## Data set of density of states near the Fermi level and density for crystals of space group Pm

Here you will find calculated values of the density of states near the Fermi level and density for 14 crystals of space group Pm. The calculations were done with r2SCAN in VASP 6.6.1. The mean atomic mass needs no calculation. It is given by the formula of each crystal.

```
crystal,DOS within 0.2 eV of the Fermi level (states/eV per atom),density (g/cm³),mean atomic mass (u)
NiPd2IrSi4,0.2,8.553,72
Ni2Ir2SiGe3,0.2,10.815,93
Ni3IrSi3Ge,0.3,8.426,66
InCu2Ag,0.3,9.382,87
Ni3PtGe4,0.3,9.734,83
ZrNi3Si3Ge,0.4,6.278,53
Pt4SiPb3,0.4,14.315,179
NiRu3Si3Ge,0.4,8.021,65
Pd3Pt2RuSi3,0.4,11.411,99
ZrTiTa2Si4,0.4,8.164,77
ZrHf2NiSi4,0.5,7.900,77
Ni3Cu2AuSn2,0.5,10.902,92
Ti3VSi4,0.5,4.453,38
Hf2VNiSi4,0.5,7.794,72
```

In most cases, a crystal whose mean atomic mass is higher also has a density that is higher, although there are exceptions. Not every pair follows the trend. ZrHf2NiSi4, whose mean atomic mass is higher than that of Ni3IrSi3Ge (77 u versus 66 u), has a density of 7.900 g/cm³, which is lower than the 8.426 g/cm³ found for Ni3IrSi3Ge. Although the atoms of ZrHf2NiSi4 are heavier, ZrHf2NiSi4 has the lower density. This is because each atom occupies more space: 16.3 Å³, compared with 12.9 Å³ in Ni3IrSi3Ge. The density ranges from 4.453 g/cm³ for Ti3VSi4 to 14.315 g/cm³ for Pt4SiPb3.